### Table of Young's modulus, transverse speed of sound and density for crystals of space group C2/m that contain cobalt

Calculations with PET-OMat-S in UPET give the Young's modulus, transverse speed of sound and density of the 9 crystals of space group C2/m that contain cobalt shown in the table.

```
crystal    Young's modulus (GPa)  transverse speed of sound (km/s)  density (g/cm³)
CoCuAu2                     90.9                             1.514            14.26
Co2Ni4Pt3                  230.9                             2.538            13.78
CoCu4                      156.3                             2.561             8.96
Co4Ir                      249.9                             2.865            12.12
FeCo3                      198.1                             2.943             8.72
Co7Rh                      224.3                             3.063             9.39
Mn2Fe5Co                   209.7                             3.175             8.24
Fe5Co2                     213.6                             3.198             8.23
CoNi2                      247.4                             3.266             9.05
```

Fe5Co2 has the lowest density (8.23 g/cm³), and CoCuAu2 the highest (14.26 g/cm³). The transverse speed of sound broadly runs against the density: crystals whose density is higher mostly have a lower transverse speed of sound. Although the density of Co7Rh is higher than that of CoCu4 (9.39 g/cm³ against 8.96 g/cm³), its transverse speed of sound is higher (3.063 km/s against 2.561 km/s). The 3 crystals that contain iron have a mean density of 8.40 g/cm³, the others one of 11.26 g/cm³. The density of CoCu4 (8.96 g/cm³) is close to that of CoNi2 (9.05 g/cm³), while the transverse speed of sound is 2.561 km/s and 3.266 km/s respectively.